### Band gaps of crystals of two elements

Listed are 10 crystals of two elements and their band gaps. The calculations used evGW0@PBEsol and were carried out in VASP. The crystal structures were relaxed beforehand with r2SCAN+rVV10. The mean atomic mass comes from the formula alone, not from the calculations.

```json
[
  {"crystal": "CO2", "structure": "Pa-3", "mean atomic mass (u)": 15, "band gap (eV)": 11.09},
  {"crystal": "CO2", "structure": "Pbcn", "mean atomic mass (u)": 15, "band gap (eV)": 10.86},
  {"crystal": "CO2", "structure": "Cmce", "mean atomic mass (u)": 15, "band gap (eV)": 10.85},
  {"crystal": "GeH4", "structure": "P2_12_12_1", "mean atomic mass (u)": 15, "band gap (eV)": 9.17},
  {"crystal": "MoS2", "structure": "P6_3/mmc", "mean atomic mass (u)": 53, "band gap (eV)": 1.32},
  {"crystal": "Se2C", "structure": "Pa-3", "mean atomic mass (u)": 57, "band gap (eV)": 4.50},
  {"crystal": "SnO", "structure": "Pbcm", "mean atomic mass (u)": 67, "band gap (eV)": 2.43},
  {"crystal": "GeSe", "structure": "Pnma", "mean atomic mass (u)": 76, "band gap (eV)": 1.14},
  {"crystal": "PbO", "structure": "Pbcm", "mean atomic mass (u)": 112, "band gap (eV)": 2.66},
  {"crystal": "MoTe2", "structure": "P6_3/mmc", "mean atomic mass (u)": 117, "band gap (eV)": 0.98}
]
```

CO2 (Pa-3) has the largest band gap in the table, 11.09 eV. The smallest band gap belongs to MoTe2, at 0.98 eV. There is a broad trend in the table. A higher mean atomic mass tends to go with a smaller band gap, though not in every case. Not every crystal fits. PbO has the higher mean atomic mass (112 u, against 53 u for MoS2) but the larger band gap (2.66 eV, against 1.32 eV). Taken as a group, the 4 crystals that contain carbon have a mean band gap of 9.32 eV. The remaining crystals have a mean of 2.95 eV.